Single layers: calculated mean nearest-neighbour distance and in-plane Young's modulus

For 15 single layers, the mean nearest-neighbour distance and in-plane Young's modulus given below were obtained from r2SCAN calculations performed in GPAW 26.7.0.

| crystal | mean nearest-neighbour distance (Å) | in-plane Young's modulus (N/m) |
|---|---|---|
| Bi2Te3 | 3.10 | 55.9 |
| Al2Ga2TeSeS2 | 2.41 | 75.3 |
| InBiPI | 2.89 | 48.4 |
| Ga2TeSe | 2.50 | 69.0 |
| Ga6TeSe3S2 | 2.43 | 77.9 |
| GaTe | 2.55 | 64.5 |
| NaSbBr4 | 2.83 | 16.1 |
| AgSbBr4 | 2.82 | 12.4 |
| HfS2 | 2.55 | 85.6 |
| PtSe2 | 2.51 | 74.8 |
| YTeCl | 2.90 | 35.2 |
| Al2TeSe | 2.55 | 67.8 |
| C | 1.42 | 363.7 |
| NbSe2 | 2.60 | 84.5 |
| WMoSe4 | 2.53 | 116.1 |

In most cases, the in-plane Young's modulus is lower where the mean nearest-neighbour distance is larger. Bi2Te3 and AgSbBr4 depart from this tendency. Bi2Te3 has the larger mean nearest-neighbour distance (3.10 Å against 2.82 Å), yet its in-plane Young's modulus (55.9 N/m) is higher than that of AgSbBr4 (12.4 N/m). With 363.7 N/m, C shows the highest in-plane Young's modulus of the crystals listed, whereas AgSbBr4 shows the lowest in-plane Young's modulus, 12.4 N/m.